## Crystals of space group Amm2 and their calculated mean nearest-neighbour distance and Young's modulus

For this numerical experiment the mean nearest-neighbour distance and Young's modulus of 13 crystals of space group Amm2 were calculated with EAM, using LAMMPS 22 Jul 2025, and the results are collected in the following table. No calculation was needed for the mean atomic mass, which is obtained directly from the chemical formula.

| crystal | mean nearest-neighbour distance (Å) | Young's modulus (GPa) | mean atomic mass (u) |
|---|---|---|---|
| Al5Ag3 | 2.86 | 79.0 | 57.3 |
| TiAl4Cu | 2.78 | 88.0 | 36.6 |
| Ti3Ag5 | 2.88 | 89.1 | 85.4 |
| Fe3CoCuPd | 2.55 | 112.5 | 66.1 |
| Fe2CoPd3 | 2.61 | 128.4 | 81.6 |
| CoNi2Pd3 | 2.60 | 128.6 | 82.6 |
| Fe3Co4Ni | 2.51 | 133.0 | 57.7 |
| Co9Ag | 2.49 | 151.3 | 63.8 |
| Co2Ni2Pd3Pt | 2.61 | 159.3 | 93.7 |
| Co2Ni2PdPt3 | 2.60 | 166.5 | 115.9 |
| Fe6CoNi | 2.46 | 181.8 | 56.6 |
| Fe6CoPd | 2.47 | 193.3 | 62.6 |
| Fe6CoPt | 2.45 | 225.0 | 73.6 |

As a rule, though not without exceptions, the crystals with a larger mean nearest-neighbour distance are those with a lower Young's modulus. Not all crystals follow the trend, as Co2Ni2Pd3Pt and Fe3CoCuPd show. The mean nearest-neighbour distance is larger for Co2Ni2Pd3Pt (2.61 Å versus 2.55 Å), but the Young's modulus of Co2Ni2Pd3Pt, 159.3 GPa, is higher than that of Fe3CoCuPd, 112.5 GPa. If only the 10 crystals that contain cobalt are considered, the average Young's modulus is 158.0 GPa, whereas the other crystals give an average of 85.4 GPa. In Fe6CoNi 181.8 GPa, Fe6CoPd 193.3 GPa, Fe6CoPt 225.0 GPa, where only one element changes from one member of its group to the next, the Young's modulus becomes larger step by step.